# Computed Young's modulus and lattice parameter a of crystals with the zinc-blende structure

This table covers 7 crystals with the zinc-blende structure. The Young's modulus and lattice parameter a shown for each were calculated with revPBE, with SIESTA 5.4.2 as the code.

| crystal | Young's modulus (GPa) | a (Å) |
|---|---|---|
| ZnO | 112 | 4.6468 |
| InAs | 63 | 6.2704 |
| TaC | 211 | 4.8454 |
| SiC | 436 | 4.4045 |
| ZnSe | 50 | 5.8476 |
| GaAs | 96 | 5.8444 |
| TiN | 207 | 4.6216 |

Of all the crystals listed, InAs has the largest lattice parameter a at 6.2704 Å, while SiC has the smallest at 4.4045 Å. There is a tendency for a larger lattice parameter a to come with a lower Young's modulus, with some exceptions. For InAs against ZnSe it works the other way: the larger lattice parameter a belongs to InAs (6.2704 Å against 5.8476 Å), but the Young's modulus of InAs is higher (63 GPa against 50 GPa).